Results for crystals that contain oxygen: density, band gap and mean nearest-neighbour distance

For 10 crystals that contain oxygen, we calculated the density, band gap and mean nearest-neighbour distance with HSE06, using the unnamed plane-wave code. The results are collected in the table. Unlike the other columns, the mean atomic mass comes straight from the formula and not from the calculations.

| crystal | structure | mean atomic mass (u) | density (g/cm³) | band gap (eV) | mean nearest-neighbour distance (Å) |
|---|---|---|---|---|---|
| Cd2SiO4 | I4/mmm | 45.27 | 7.22 | 2.4 | 1.92 |
| Sr3Al2O6 | I4/mmm | 37.53 | 4.85 | 3.7 | 2.03 |
| BaSrAgSbO6 | I-4 | 55.06 | 6.56 | 2.2 | 2.12 |
| NiCuO2 | P-4m2 | 38.56 | 6.25 | 0.0 | 1.90 |
| Bi2SO2 | I4/mmm | 96.40 | 9.15 | 1.6 | 2.48 |
| Sr2PdO3 | Immm | 54.94 | 6.08 | 2.1 | 2.17 |
| SrMoTeO6 | P312 | 45.24 | 5.08 | 1.8 | 2.01 |
| BaSrCuO3 | Pmmn | 56.08 | 5.93 | 0.0 | 2.16 |
| La3GaO | Pm-3m | 100.49 | 6.66 | 0.0 | 2.71 |
| NbBiO4 | I4_1/a | 60.98 | 7.58 | 4.1 | 1.96 |

With 9.15 g/cm³, the density of Bi2SO2 is the highest in this table. The density of Sr3Al2O6, 4.85 g/cm³, is the lowest. If you compare the density and the mean atomic mass column, you will see that a higher density mostly goes with a higher mean atomic mass.

Cd2SiO4 and BaSrCuO3 go against this tendency. The density is 7.22 g/cm³ for Cd2SiO4 and 5.93 g/cm³ for BaSrCuO3, so it is higher for Cd2SiO4, but the mean atomic mass of Cd2SiO4 is lower: 45.27 u compared with 56.08 u. Density is the mean atomic mass divided by the volume per atom. The atoms of BaSrCuO3 are heavier, but its volume per atom is 15.701 Å³, compared with 10.411 Å³ for Cd2SiO4. This larger volume outweighs the heavier mass, so BaSrCuO3 is the less dense of the two. On average, the density is 5.70 g/cm³ for the 5 crystals that contain strontium. For the remaining crystals it is 7.37 g/cm³.